None of the numbers in this table were measured. They are the lattice parameter a, density and band gap of 12 crystals with the half-Heusler structure, computed with optB88-vdW in SIESTA.

```
crystal	a (Å)	density (g/cm³)	band gap (eV)
RuMoSi	5.827	7.6	0.000
TiCoSb	5.911	7.3	1.071
TiNiSb	5.967	7.1	0.000
NbRuAs	5.992	8.3	0.376
TiRhSb	6.166	7.7	0.764
TiIrSb	6.192	10.1	0.858
NbRuSb	6.218	8.7	0.366
NbRuBi	6.334	10.5	0.419
LuZnSn	6.530	8.6	0.000
LuAuSn	6.658	11.0	0.000
YPtBi	6.756	10.6	0.000
LuCdSn	6.874	8.3	0.000
```

There is a general tendency in the table for a higher density to go along with a larger lattice parameter a. The tendency does not hold everywhere. Compared with LuCdSn, NbRuBi has a higher density (10.5 g/cm³ against 8.3 g/cm³) but a smaller lattice parameter a (6.334 Å against 6.874 Å).